Point defects in crystals that contain selenium: density of states near the Fermi level, outward shift of the neighbours and maximum shift of a host atom

The table lists density of states near the Fermi level, outward shift of the neighbours and maximum shift of a host atom for 7 point defects in crystals that contain selenium, calculated with PBE+D3(BJ) in VASP.

| crystal | crystal structure | defect | DOS within 0.4 eV of the Fermi level (states/eV per atom) | mean outward shift of neighbours (Å) | max. shift of a host atom (Å) |
|---|---|---|---|---|---|
| NbWSe2S2 | P3m1 | S vacancy (next to 3 Nb), cell of 23 atoms | 0.304 | 0.139 | 0.21 |
| TiSnSe2S2 | P3m1 | Sn-on-Ti antisite, cell of 24 atoms | 0.163 | 0.119 | 0.18 |
| Pt2Se3S | P3m1 | S vacancy, cell of 23 atoms | 0.309 | 0.044 | 0.16 |
| TaWSe2S2 | P-6m2 | Se-on-S antisite, cell of 24 atoms | 0.364 | 0.028 | 0.03 |
| TaWMo2Se8 | Pmm2 | Mo vacancy (site 1 of 2), cell of 23 atoms | 0.307 | 0.021 | 0.09 |
| Pt3Se4S2 | R3 | S-on-Se antisite (site 1 of 2), cell of 36 atoms | 0.212 | −0.031 | 0.04 |
| VSe2 | CdI2 type | V vacancy, cell of 23 atoms | 0.654 | −0.077 | 0.09 |

Of all entries, the S vacancy in NbWSe2S2 has the largest outward shift of the neighbours (0.139 Å) and the V vacancy in VSe2 the smallest (−0.077 Å). A larger outward shift of the neighbours tends to go with a larger maximum shift of a host atom. Against this tendency, the outward shift of the neighbours of the Se-on-S antisite in TaWSe2S2 exceeds that of the V vacancy in VSe2 (0.028 Å against −0.077 Å), while its maximum shift of a host atom is smaller: 0.03 Å against 0.09 Å.